Using Quantum ESPRESSO with PBEsol, we computed the Grüneisen parameter, linear thermal expansion coefficient at 300 K and volume per atom for a set of 10 crystals that contain silver, listed in the table that follows.

```
crystal,structure,Grüneisen parameter at 300 K,linear thermal expansion at 300 K (×10⁻⁶/K),volume per atom (Å³)
Ag2BrCl,P4/mmm,2.6,29.60,21.6
SrAg,P4/mmm,1.6,23.66,28.3
CdAg,CsCl type,2.8,21.32,18.1
Mg3CdAg4,Im-3m,2.2,20.29,17.8
Mg2AgAu,P4/mmm,2.2,19.52,17.4
Al3Ag,P-6m2,2.2,18.87,16.3
CdAgSb,half-Heusler,2.1,16.58,23.4
ZrZnAg2,Heusler,2.2,13.53,17.2
Ag3Rh,Cu3Au type,2.3,13.35,15.8
AgPd,P4/mmm,2.3,12.61,15.5
```

Among these crystals, SrAg has the largest volume per atom, at 28.3 Å³, while AgPd has the smallest volume per atom, at 15.5 Å³. Crystals with a larger linear thermal expansion coefficient at 300 K mostly have a larger volume per atom as well, though the trend is not strict. Compare Mg3CdAg4 with CdAgSb: the linear thermal expansion coefficient at 300 K is larger for Mg3CdAg4 (20.29 ×10⁻⁶/K against 16.58 ×10⁻⁶/K), while the volume per atom is smaller (17.8 Å³ against 23.4 Å³).